For 9 crystals that contain oxygen, the band gap and density were calculated with r2SCAN using VASP, and the results are given below.

```
crystal	structure	band gap (eV)	density (g/cm³)
AuO2	I4_1/amd	0.00	9.3
Sr2TiIrO6	P4/mmm	0.00	7.0
NbWCO	Pmma	0.00	11.4
ZnCd5O6	P2/m	0.00	7.9
NiO	rock salt	0.74	6.7
V2GaBiO8	P-1	2.16	6.0
La3AlO6	Cm	3.51	6.2
Ca2SiCO6	R32	4.52	2.7
AlGaO3	R3c	4.74	5.3
```

NbWCO has the highest density, 11.4 g/cm³, while Ca2SiCO6 has the lowest, 2.7 g/cm³. Across the table, the density tends to be lower in crystals whose band gap is larger. Compare La3AlO6 and V2GaBiO8: the band gap is 3.51 eV for La3AlO6 and 2.16 eV for V2GaBiO8, while the density is 6.2 g/cm³ and 6.0 g/cm³. So the crystal with the larger band gap here has the higher density.